Calculations with HSE06@PBE in GPAW give the ionisation energy and minimum direct gap of 17 films with (010) faces, collected in the table. Before the calculations, each crystal structure was relaxed with PBE.

| crystal | crystal structure | film | ionisation energy (eV) | minimum direct gap (eV) |
|---|---|---|---|---|
| Cs4RbF5(010) | C2/m | 4.3 Å | 7.02 | 6.25 |
| HfO2(010) | Pca2_1 | 15.2 Å | 8.25 | 5.34 |
| SiGeO4(010) | P2_1/c | 6.6 Å | 9.86 | 4.65 |
| TaNbO5(010) | P2_1/m | 9.6 Å | 7.44 | 4.16 |
| GaAlN2(010) | Pmc2_1 | 11.0 Å | 6.62 | 3.46 |
| MgSn2O3(010) | P2_1/m | 4.0 Å | 5.60 | 3.44 |
| AlGa2N3(010) | Imm2 | 9.5 Å | 6.75 | 3.31 |
| Ca2PbO4(010) | Pbam | 14.9 Å | 6.17 | 2.87 |
| GeSnO4(010) | Cmmm | 13.3 Å | 8.81 | 2.35 |
| Al4GaAsP4(010) | Cm | 7.9 Å | 6.06 | 2.28 |
| ZnCd3Te2Se2(010) | Cm | 8.9 Å | 5.98 | 2.09 |
| ZnCdHgTe3(010) | Cm | 6.9 Å | 5.61 | 1.90 |
| ZnSb(010) | Pbca | 3.9 Å | 4.89 | 1.75 |
| SiGe5(010) | Imm2 | 12.1 Å, H-capped | 4.73 | 1.55 |
| K2NaAlAs2(010) | Ibam | 7.6 Å | 2.34 | 1.43 |
| MgSiSb2(010) | Pna2_1 | 4.5 Å | 5.39 | 1.41 |
| LiSbSe2(010) | Cm | 5.7 Å | 5.38 | 1.28 |

In most cases, the minimum direct gap is larger where the ionisation energy is higher. The trend does not hold for GeSnO4(010) and GaAlN2(010). Although the ionisation energy of GeSnO4(010) is higher (8.81 eV versus 6.62 eV), its minimum direct gap, 2.35 eV, is smaller than that of GaAlN2(010), 3.46 eV. Crystals that contain antimony, 3 in number, average 1.48 eV in minimum direct gap, while the rest average 3.22 eV. At the extremes of minimum direct gap lie Cs4RbF5(010), with 6.25 eV, and LiSbSe2(010), with 1.28 eV.